### Electron mean free path at 300 K, Debye temperature and elastic constant C44 computed for crystals of two elements

We collect here the electron mean free path at 300 K, Debye temperature and elastic constant C44 of 7 crystals of two elements. Each value was computed with r2SCAN using the unnamed code.

| crystal | electron mean free path at 300 K (nm) | elastic Debye temperature (K) | C44 (GPa) |
|---|---|---|---|
| YSe (rock salt) | 2.58 | 285 | 17 |
| Y2C (R-3m) | 4.10 | 302 | 13 |
| LaSe (rock salt) | 5.48 | 253 | 18 |
| LaCu2 (P6/mmm) | 6.21 | 189 | 18 |
| Li3Cu (Cu3Au type) | 7.94 | 302 | 19 |
| MgB2 (P6/mmm) | 18.38 | 1068 | 75 |
| Nb3W5 (Im-3m) | 22.28 | 342 | 87 |

Across the table, the electron mean free path at 300 K is longest for Nb3W5 and shortest for YSe. The two values are 22.28 nm and 2.58 nm. Crystals with a longer electron mean free path at 300 K tend to have a higher elastic constant C44. A counterexample is found in Y2C and YSe. With 4.10 nm against 2.58 nm, Y2C has the longer electron mean free path at 300 K. With 13 GPa against 17 GPa, its elastic constant C44 is still lower than that of YSe.